## Results for point defects in crystals that contain silicon: density of states near the Fermi level and defect formation energy

Each of the 16 point defects in crystals that contain silicon in the table was calculated with r2SCAN in VASP, and the columns give the resulting density of states near the Fermi level and defect formation energy.

```
crystal   crystal structure                                      defect  DOS within 0.4 eV of the Fermi level (states/eV per atom)  defect formation energy (eV)
Ti6SiGe2              P-62m                Ge vacancy, cell of 53 atoms                                                       0.71                           3.8
FePdSi4                R-3m  Si vacancy (7-fold site), cell of 23 atoms                                                       0.43                           1.3
Y2AlSi2                Immm          Al-on-Y antisite, cell of 35 atoms                                                       0.39                           3.2
Ni2Si3             P6_3/mmc  Si vacancy (6-fold site), cell of 39 atoms                                                       0.32                           2.4
ZrTiSi4                Amm2  Si vacancy (site 3 of 4), cell of 29 atoms                                                       0.28                           1.5
MgSi2B2                Pnnm                Mg vacancy, cell of 29 atoms                                                       0.26                           2.3
W2MoSi6                Fmmm          Si-on-W antisite, cell of 27 atoms                                                       0.21                           5.1
Si3Ge7C4                R3m  Ge vacancy (site 3 of 7), cell of 41 atoms                                                       0.20                           2.2
Si4Ge5Sn                R3m  Ge vacancy (site 2 of 5), cell of 29 atoms                                                       0.19                           3.0
Si3GeC2              Cmc2_1           Li interstitial, cell of 25 atoms                                                       0.17                           1.5
Si9GeC4                  Cm   C vacancy (site 4 of 4), cell of 41 atoms                                                       0.16                           0.9
Si2GeC                 P3m1                Ge vacancy, cell of 35 atoms                                                       0.13                          -0.8
MgIr2Si             Heusler         Mg-on-Si antisite, cell of 32 atoms                                                       0.13                          -0.9
Si5C3                    Cm   C vacancy (site 3 of 3), cell of 31 atoms                                                       0.12                           0.7
Si5GeSnC                 Cm          Ge-on-C antisite, cell of 32 atoms                                                       0.10                          -1.5
Si4GeSn3              P-43m         Si-on-Ge antisite, cell of 32 atoms                                                       0.02                           0.0
```

As a tendency, the density of states near the Fermi level grows with the defect formation energy across these crystals. Compare the Ge vacancy in Si4Ge5Sn and the Si vacancy in FePdSi4: the defect formation energy is 3.0 eV for the Ge vacancy in Si4Ge5Sn and 1.3 eV for the Si vacancy in FePdSi4, yet the density of states near the Fermi level of the Ge vacancy in Si4Ge5Sn, 0.19 states/eV per atom, is lower than that of the Si vacancy in FePdSi4, 0.43 states/eV per atom.

The energies listed are for neutral defects, where atoms are exchanged with the pure elements.